I ran MACE-MPA-0 calculations in MACE 0.3.16 for 18 point defects in crystals that contain oxygen, and the table gives the resulting outward shift of the neighbours and maximum shift of a host atom.

```
crystal	crystal structure	defect	mean outward shift of neighbours (Å)	max. shift of a host atom (Å)
MnCr2O4	spinel	Cr-on-Mn antisite, cell of 28 atoms	0.008	0.009
Ti2O	CdI2 type	O vacancy, cell of 26 atoms	-0.004	0.018
AlCuO2	P6_3/mmc	Al-on-Cu antisite, cell of 32 atoms	-0.036	0.036
InCuO2	P6_3/mmc	Cu vacancy, cell of 31 atoms	0.083	0.083
K2TaNbO6	P4mm	O vacancy (next to 2 Ta), cell of 29 atoms	0.144	0.155
Zn2CdO3	P3m1	Cd-on-Zn antisite (site 1 of 4), cell of 36 atoms	0.180	0.189
MgZnO2	P-4m2	Mg vacancy, cell of 31 atoms	0.204	0.207
ScGaIn2O6	R3	Sc vacancy, cell of 39 atoms	0.152	0.208
BaSrTi2O6	P4/mmm	Ti vacancy, cell of 29 atoms	0.123	0.218
Al2O3	R-3c	O vacancy, cell of 39 atoms	-0.061	0.236
SiGe2SnO8	Imm2	O vacancy (site 3 of 4), cell of 35 atoms	-0.029	0.330
CaGa4O7	C2/c	Ga vacancy (site 2 of 2), cell of 23 atoms	0.138	0.462
Hf2TiVO8	Pm	O vacancy (site 1 of 8), cell of 23 atoms	0.188	0.529
Sr2TaGaO6	I4/m	O vacancy (4-fold site), cell of 29 atoms	-0.235	0.561
BeSO4	I-4	O vacancy, cell of 29 atoms	0.275	0.605
Sc2SnPbO6	R3	Sc vacancy (site 2 of 2), cell of 29 atoms	0.244	0.681
ZrHfO4	C2/m	Zr vacancy, cell of 35 atoms	0.252	0.729
TaCuO3	Cmcm	O vacancy (3-fold site), cell of 29 atoms	-0.725	1.435
```

The O vacancy in TaCuO3 shows the smallest outward shift of the neighbours (-0.725 Å), and the O vacancy in BeSO4 the largest (0.275 Å). The outward shift of the neighbours does not follow the maximum shift of a host atom in any recognisable pattern here. Of the crystals listed, 3 contain tantalum. Their mean outward shift of the neighbours is -0.272 Å, while the others have a mean of 0.114 Å.